**Comparing minimum direct gaps among crystals of space group R3c**

For 6 crystals of space group R3c, we collect here the minimum direct gaps as calculated with r2SCAN+D4 using VASP. All calculations start from structures that had already been relaxed with PBEsol. The mean atomic mass is not a calculated result but follows directly from the chemical formula.

<table>
<tr><th>crystal</th><th>minimum direct gap (eV)</th><th>mean atomic mass (u)</th></tr>
<tr><td>Na3SbS3</td><td>2.97</td><td>41.0</td></tr>
<tr><td>AlGaO3</td><td>4.77</td><td>28.9</td></tr>
<tr><td>In3SbS3</td><td>1.35</td><td>80.3</td></tr>
<tr><td>Ag3SbS3</td><td>1.24</td><td>77.4</td></tr>
<tr><td>Li3SbS3</td><td>2.90</td><td>34.1</td></tr>
<tr><td>K3SbS3</td><td>3.02</td><td>47.9</td></tr>
</table>

At one end of the range sits AlGaO3, with a minimum direct gap of 4.77 eV. At the other end is Ag3SbS3, with 1.24 eV. The minimum direct gap and the mean atomic mass tend to run counter to each other, with a larger minimum direct gap generally accompanied by a lower mean atomic mass. K3SbS3 does not fit this tendency: its minimum direct gap is larger than that of Li3SbS3 (3.02 eV against 2.90 eV), yet its mean atomic mass is higher (47.9 u against 34.1 u). The series Li3SbS3 2.90 eV, Na3SbS3 2.97 eV, K3SbS3 3.02 eV shows the minimum direct gap growing steadily as one element moves down its group.